# Point defects in crystals that contain phosphorus: distance to the site's neighbours and change in volume per atom

Distance to the site's neighbours and change in volume per atom were calculated for 8 point defects in crystals that contain phosphorus with PET-OMAD-S in UPET 0.3.1 and are collected below.

```
crystal      crystal structure                      defect  mean distance to neighbours (Å)  change in volume (%)
Ga3SbAsP                  P3m1                    8.33% Sn                           2.6680                   2.2
Ga4In3As5P2                R3m                    6.67% Te                           2.7551                   1.4
Ga2In5As5P2                R3m  Ge-doped, cell of 42 atoms                           2.5297                   0.7
WP                     WC type   S-doped, cell of 36 atoms                           2.4398                   0.0
Nb2AsP                      Cm  Ti-doped, cell of 24 atoms                           2.5436                  -0.2
AlIn3As2P2                Pmm2                    16.7% Hg                           2.5628                  -0.4
GaIn2SbP2                 P3m1                      25% Mg                           2.5867                  -1.2
In3AsP2                 I4/mmm  Al-doped, cell of 30 atoms                           2.5930                  -1.2
```

The largest distance to the site's neighbours belongs to Ga4In3As5P2 with 6.67% Te (2.7551 Å) and the smallest to S-doped WP (2.4398 Å). In this set, distance to the site's neighbours does not follow change in volume per atom in any clear way. The 4 crystals that contain gallium average 2.6349 Å in distance to the site's neighbours. The others average 2.5348 Å.